Below are 18 films with (001) faces with their mean nearest-neighbour distance and work function. Each value was computed in VASP at the PBEsol level.

| crystal | crystal structure | film | mean nearest-neighbour distance (Å) | work function (eV) |
|---|---|---|---|---|
| TiC(001) | rock salt | 8.6 Å | 2.105 | 4.511 |
| ZrAg(001) | P4/nmm | 13.1 Å | 2.862 | 4.057 |
| Ni2Cu2Au(001) | – | 12 Å, Au at the surface | 2.469 | 5.254 |
| Ti2Zn(001) | I4/mmm | 10.7 Å | 2.701 | 4.107 |
| Ta3Si5Ge(001) | C2 | 6.6 Å | 2.608 | 4.305 |
| WP(001) | Pnma | 6.2 Å | 2.440 | 4.921 |
| Mn3Co2O5(001) | – | 11 Å, Co at the surface | 2.016 | 3.968 |
| Al5Ni(001) | P2/m | 6.5 Å | 2.649 | 4.150 |
| Mg2ZnCuO4(001) | – | 12 Å, Cu at the surface | 2.054 | 6.034 |
| TiNiSi2(001) | Pmmn | 14.5 Å | 2.356 | 3.620 |
| HfWO4(001) | P2_1 | 10.3 Å | 2.005 | 2.708 |
| Ir(001) | fcc | 9.6 Å | 2.650 | 5.701 |
| W7Mo2(001) | – | 14 Å, Mo at the surface | 2.684 | 3.980 |
| Co2PtSi6(001) | Immm | 17.1 Å | 2.306 | 4.965 |
| W2C(001) | Pbcn | 5.2 Å | 2.053 | 4.126 |
| Ni2Cu3(001) | Immm | 18.6 Å | 2.457 | 4.810 |
| VC(001) | rock salt | 10.3 Å | 2.002 | 4.343 |
| Si(001) | I4_1/amd | 16.5 Å | 2.431 | 4.384 |

Top of the range in work function: Mg2ZnCuO4(001), 6.034 eV. Bottom: HfWO4(001), 2.708 eV. The work function and the mean nearest-neighbour distance show no clear relation in this table. Mean work function: 5.366 eV for the 3 crystals that contain copper, 4.256 eV for the others. ZrAg(001) and W2C(001) have nearly the same work function, 4.057 eV and 4.126 eV. Their mean nearest-neighbour distance differs clearly: 2.862 Å against 2.053 Å.